Crystals that contain chlorine: elastic constant C11 and minimum direct gap

I calculated the elastic constant C11 and minimum direct gap of 6 crystals that contain chlorine with optB88-vdW, using SIESTA, and collected the results in the following table. The column with the mean atomic mass was added from the formulas and was not an output of the calculations.

| crystal | structure | C11 (GPa) | minimum direct gap (eV) | mean atomic mass (u) |
|---|---|---|---|---|
| HgCl2 | R-3m | 49.6 | 2.293 | 90.5 |
| KPbCl3 | cubic perovskite | 61.3 | 2.162 | 70.5 |
| CdCl2 | R-3m | 53.5 | 3.462 | 61.1 |
| LiAg3Cl4 | P-43m | 32.0 | 2.091 | 59.0 |
| Ca2H2BrCl | P4mm | 92.9 | 4.096 | 32.9 |
| MgCl2 | R-3m | 68.7 | 5.453 | 31.7 |

At the top end, the elastic constant C11 of Ca2H2BrCl was 92.9 GPa. At the bottom end was LiAg3Cl4, with an elastic constant C11 of 32.0 GPa. Crystals with a larger minimum direct gap tended to have a higher elastic constant C11 as well. HgCl2 and KPbCl3 went against this. With 2.293 eV, HgCl2 had a larger minimum direct gap than KPbCl3, which had 2.162 eV. Even so, the elastic constant C11 of HgCl2, 49.6 GPa, was lower than that of KPbCl3, 61.3 GPa.